Crystals that contain aluminium compared by minimum direct gap, effective hole mass and effective electron mass

For 11 crystals that contain aluminium, the minimum direct gap, effective hole mass and effective electron mass below were calculated with PBE in FLEUR. A separate method, PBEsol, was used to relax the structures first. Only the mean atomic mass is taken from the formula. The calculations do not supply it.

```json
[
  {"crystal": "Sc2AlGaN4 (P3m1)", "minimum direct gap (eV)": 2.9, "hole mass (mₑ)": 3.36, "mean atomic mass (u)": 30.3, "electron mass (mₑ)": 0.30},
  {"crystal": "YAl2GaN4 (P-42m)", "minimum direct gap (eV)": 2.6, "hole mass (mₑ)": 1.59, "mean atomic mass (u)": 33.6, "electron mass (mₑ)": 0.24},
  {"crystal": "ScAl2BiO6 (P-3m1)", "minimum direct gap (eV)": 2.5, "hole mass (mₑ)": 1.29, "mean atomic mass (u)": 40.4, "electron mass (mₑ)": 0.44},
  {"crystal": "Y2ScAlN4 (P-42m)", "minimum direct gap (eV)": 0.9, "hole mass (mₑ)": 1.25, "mean atomic mass (u)": 38.2, "electron mass (mₑ)": 0.35},
  {"crystal": "AlBiO3 (R-3c)", "minimum direct gap (eV)": 2.7, "hole mass (mₑ)": 1.05, "mean atomic mass (u)": 56.8, "electron mass (mₑ)": 0.44},
  {"crystal": "Al2GaN3 (I4/mmm)", "minimum direct gap (eV)": 3.5, "hole mass (mₑ)": 0.74, "mean atomic mass (u)": 27.6, "electron mass (mₑ)": 0.46},
  {"crystal": "AlB2PN2 (I-4m2)", "minimum direct gap (eV)": 1.2, "hole mass (mₑ)": 0.38, "mean atomic mass (u)": 17.9, "electron mass (mₑ)": 0.35},
  {"crystal": "Al3AsP2 (P3m1)", "minimum direct gap (eV)": 2.4, "hole mass (mₑ)": 0.32, "mean atomic mass (u)": 36.3, "electron mass (mₑ)": 0.33},
  {"crystal": "Al2SbAs (P3m1)", "minimum direct gap (eV)": 0.3, "hole mass (mₑ)": 0.23, "mean atomic mass (u)": 62.7, "electron mass (mₑ)": 0.11},
  {"crystal": "Al4Sb3As (P-43m)", "minimum direct gap (eV)": 1.0, "hole mass (mₑ)": 0.18, "mean atomic mass (u)": 68.5, "electron mass (mₑ)": 0.17},
  {"crystal": "AlGaSbP (Pmm2)", "minimum direct gap (eV)": 0.4, "hole mass (mₑ)": 0.16, "mean atomic mass (u)": 62.4, "electron mass (mₑ)": 0.16}
]
```

Crystals with a larger effective electron mass mostly have a larger minimum direct gap. Y2ScAlN4 breaks this tendency: its effective electron mass is larger than that of YAl2GaN4 (0.35 mₑ against 0.24 mₑ), yet its minimum direct gap is smaller (0.9 eV against 2.6 eV).